### Results for crystals that contain aluminium: mean nearest-neighbour distance and density

Below are calculated values of the mean nearest-neighbour distance and density for 17 crystals that contain aluminium. The method is PBEsol, and the program is CP2K 2026.2. The column with the mean atomic mass is not a computed result. It is derived from the formula.

```
crystal     structure  mean nearest-neighbour distance (Å)  density (g/cm³)  mean atomic mass (u)
TaAlCuAg        F-43m                                 2.71             10.2                  94.8
AlGa3Sb4          R3m                                 2.68              5.1                  90.4
AlRu3            Immm                                 2.51             10.2                  82.5
AlIn4As4N          Cm                                 2.42              5.5                  80.0
AlIn5As3P3       P3m1                                 2.55              4.8                  76.6
BaAlGeH          P3m1                                 2.17              4.6                  59.5
Al4NiRhRu2       Pmm2                                 2.53              7.6                  59.0
La2LuAlO6      P4/mmm                                 2.10              7.4                  57.6
Al3NiRu2        P-3m1                                 2.53              7.4                  57.0
Y2Al2SiGe        Amm2                                 2.76              4.6                  55.4
Al2In3P5        I-4m2                                 2.47              3.9                  55.3
Al2Ru            Fddd                                 2.57              6.2                  51.7
Al3Co2Ag           Cm                                 2.44              6.4                  51.1
Al2Cu            Immm                                 2.69              4.5                  39.2
Y3AlO6             R3                                 2.04              5.2                  39.0
Ti4Al7Co         Pmmm                                 2.70              4.0                  36.6
GaAlN2         P4/mmm                                 2.08              5.7                  31.2
```

The mean atomic mass does not follow the mean nearest-neighbour distance in any clear way in this table. These calculations do not show whether all of these crystals can be made. Some exist only on paper.